Effective electron mass and band gap of crystals of three elements

Listed are 8 crystals of three elements with their effective electron mass and band gap, as calculated with PBEsol in VASP 6.6.1.

```
crystal           electron mass (mₑ)  band gap (eV)
AgSbF4 (Cmmm)                   0.80            1.3
Ba5Br8Cl2 (P4/n)                0.69            4.3
SiCO4 (P6_3)                    0.59            6.1
GeSnO4 (P321)                   0.42            2.2
Si3SnC2 (P321)                  0.39            0.8
Ba3SeO2 (I4/mmm)                0.38            1.6
YInN2 (P-3m1)                   0.30            0.7
Al5Sb3Te3 (Pmm2)                0.20            0.7
```

- Separating the 3 crystals that contain oxygen gives a mean band gap of 3.3 eV for them and 1.6 eV for the rest.
- A larger band gap generally goes with a larger effective electron mass in this set.
- The trend does not hold for SiCO4 and AgSbF4. With 6.1 eV against 1.3 eV, the band gap of SiCO4 is larger, while its effective electron mass, 0.59 mₑ against 0.80 mₑ, is smaller.